## Band gaps computed for crystals that contain aluminium

Here are 7 crystals that contain aluminium with their band gaps. The values were calculated with HSEsol, using VASP. The structures were not relaxed with the same method. That step had been done with PBE beforehand. The mean atomic mass is not a result of the calculations. It follows directly from the formula.

| crystal | structure | band gap (eV) | mean atomic mass (u) |
|---|---|---|---|
| ScAlGaBN4 | Aem2 | 3.85 | 26.06 |
| ScAlN2 | P3m1 | 4.35 | 24.99 |
| AlIn3P4 | P-43m | 1.81 | 61.92 |
| AlInAg2O4 | C2/m | 2.07 | 52.69 |
| AlGa5N6 | R3 | 3.32 | 38.30 |
| ScAlO3 | R3 | 6.21 | 23.99 |
| Al5As4P | R3m | 2.03 | 46.56 |

The band gap is largest for ScAlO3 (6.21 eV) and smallest for AlIn3P4 (1.81 eV). There is a tendency for a higher mean atomic mass to go with a smaller band gap. It is a tendency, not a strict rule. Compare AlInAg2O4 with Al5As4P: the mean atomic mass is 52.69 u for AlInAg2O4 and 46.56 u for Al5As4P, so AlInAg2O4 has the higher mean atomic mass. Even so, its band gap of 2.07 eV is larger than the 2.03 eV of Al5As4P. The 3 crystals that contain scandium have a mean band gap of 4.80 eV, the others one of 2.31 eV.